Table of band gaps for crystals that contain arsenic

Here are band gaps for 7 crystals that contain arsenic. The calculations used HSE06 and were carried out in VASP 6.6.1. The mean atomic mass is derived from the formula, not from the calculations.

| crystal | structure | mean atomic mass (u) | band gap (eV) |
|---|---|---|---|
| Ga2AsP | P4/mmm | 61 | 0.00 |
| GaAlAs2 | P4/mmm | 62 | 0.00 |
| Ga2BAs3 | P3m1 | 63 | 0.78 |
| GaAs | CsCl type | 72 | 0.00 |
| GaAs | zinc blende | 72 | 1.34 |
| Ga3SbAs2 | Imm2 | 80 | 0.91 |
| LaAs | zinc blende | 107 | 2.01 |

A larger band gap tends to go with a higher mean atomic mass. Ga2BAs3 and GaAs (CsCl type) run against this tendency. The band gap of Ga2BAs3 is larger, at 0.78 eV against 0.00 eV. Yet its mean atomic mass is lower, at 63 u against 72 u.